The table lists minimum direct gap, ionisation energy and electron affinity for 10 films with (110) faces. All values were calculated with TPSS in VASP 6.6.1. The atomic positions and cells were first relaxed with r2SCAN.

| crystal | crystal structure | film | minimum direct gap (eV) | ionisation energy (eV) | electron affinity (eV) |
|---|---|---|---|---|---|
| Cd2TeSe(110) | Pmn2_1 | 8.0 Å | 1.18 | 5.4 | 4.3 |
| ZnF2(110) | rutile | 13.6 Å | 3.36 | 8.2 | 4.8 |
| ZnSe(110) | zinc blende | 10.0 Å | 2.01 | 5.7 | 3.7 |
| GaAgSe2(110) | I-42d | 8.4 Å | 1.63 | 5.7 | 4.1 |
| LiInO2(110) | I4_1/amd | 7.7 Å | 1.68 | 5.2 | 3.6 |
| ZnO(110) | zinc blende | 8.0 Å | 1.32 | 5.8 | 4.5 |
| H4BrN(110) | P-43m | 5.6 Å | 4.10 | 5.7 | 1.6 |
| InN(110) | zinc blende | 5.4 Å | 0.78 | 5.1 | 4.4 |
| NaI(110) | rock salt | 11.3 Å | 3.52 | 5.6 | 2.1 |
| Na2PtH6(110) | Fm-3m | 7.7 Å | 4.16 | 6.4 | 2.3 |

Na2PtH6(110) has the largest minimum direct gap, at 4.16 eV. InN(110) has the smallest, at 0.78 eV. Compare electron affinity and minimum direct gap. In most cases, the crystal with the larger electron affinity has the smaller minimum direct gap.

ZnF2(110) and Cd2TeSe(110) are one exception. The electron affinity of ZnF2(110) is larger (4.8 eV against 4.3 eV). But its minimum direct gap is larger (3.36 eV against 1.18 eV). The mean minimum direct gap is 1.61 eV for the 3 crystals that contain selenium, and 2.70 eV for the others.